Calculated maximum atomic spin moment and gap between filled and empty levels for phosphorus-doped crystals

Calculated maximum atomic spin moment and gap between filled and empty levels for 12 phosphorus-doped crystals (HSE06@PBE, GPAW 26.7.0). All crystal structures had first been relaxed with PBEsol.

```
crystal    crystal structure                                                            defect  max. spin moment of an atom (μB)  gap between filled and empty levels (eV)
AlGaO3                    Cc                                         P-doped, cell of 40 atoms                              0.30                                     2.433
Si3GeO8                 Cmmm                                         P-doped, cell of 24 atoms                              0.34                                     2.196
Al2O3                    R3m                                         P-doped, cell of 35 atoms                              0.25                                     1.460
SnSiO4                C222_1                                         P-doped, cell of 24 atoms                              0.32                                     2.504
Y2TaNbO8                  C2                                         P-doped, cell of 24 atoms                              0.26                                     1.232
Mg4Te3Se               P-4m2                                         P-doped, cell of 32 atoms                              0.20                                     0.956
NbSi2BiO8              I-4m2                                         P-doped, cell of 36 atoms                              0.23                                     0.802
Ga2CdS4                  I-4                                         P-doped, cell of 35 atoms                              0.28                                     1.683
SnO2                  rutile  P-doped, +2% biaxial strain in the (001) plane, cell of 24 atoms                              0.28                                     0.952
Cs2S3                 Cmc2_1                                         P-doped, cell of 30 atoms                              0.20                                     1.527
SiGeS4                   I-4                                         P-doped, cell of 30 atoms                              0.28                                     1.720
Cs6ZnSnS6                 Cm                                         P-doped, cell of 28 atoms                              0.24                                     1.040
```

The largest gap between filled and empty levels in the table is that of P-doped SnSiO4 (2.504 eV), the smallest that of P-doped NbSi2BiO8 (0.802 eV). Where the gap between filled and empty levels is larger, the maximum atomic spin moment tends to be larger as well. The trend fails for P-doped Cs2S3 and P-doped SnO2. Although the gap between filled and empty levels of P-doped Cs2S3 is larger (1.527 eV, against 0.952 eV), its maximum atomic spin moment is smaller, at 0.20 μB against 0.28 μB. Similar gap between filled and empty levels, different maximum atomic spin moment: P-doped Mg4Te3Se has 0.956 eV and 0.20 μB, P-doped SnO2 has 0.952 eV and 0.28 μB.